### Formation energy and mean nearest-neighbour distance of crystals of space group Pm

Listed below are 10 crystals of space group Pm with their formation energy and mean nearest-neighbour distance, as obtained from PBEsol calculations in VASP. The column for the mean atomic mass is derived from the chemical formula of each crystal.

```
crystal        mean atomic mass (u)  formation energy (eV/atom)  mean nearest-neighbour distance (Å)
Bi3As5Te6                       126                      −0.030                               2.8363
InSbTe2S                        105                      −0.226                               2.7548
Al2GaIn2As3P2                    64                      −0.319                               2.4416
Cd5HgS6                          80                      −0.544                               2.5272
HfTiIr2Si4                       90                      −0.560                               2.4199
Zn3Cd2HgS6                       68                      −0.626                               2.3832
ZrHf3Si3Ge                       98                      −0.882                               2.5745
ZrTiWMoO8                        46                      −2.542                               1.9794
ZrHfPb2O6                        78                      −2.612                               2.0959
LaYH2O4                          37                      −2.707                               1.6391
```

Of all entries, Bi3As5Te6 has the highest formation energy, at −0.030 eV/atom, and LaYH2O4 the lowest, at −2.707 eV/atom. Crystals with a larger mean nearest-neighbour distance tend to have a higher formation energy as well. An exception to this tendency is ZrHf3Si3Ge: its mean nearest-neighbour distance is larger than that of Al2GaIn2As3P2 (2.5745 Å against 2.4416 Å), yet its formation energy is lower (−0.882 eV/atom against −0.319 eV/atom). The 3 crystals that contain oxygen have a mean formation energy of −2.620 eV/atom, the remaining ones a mean of −0.455 eV/atom. Calculations like these leave open whether all of the crystals can be made, and some of them exist only on paper.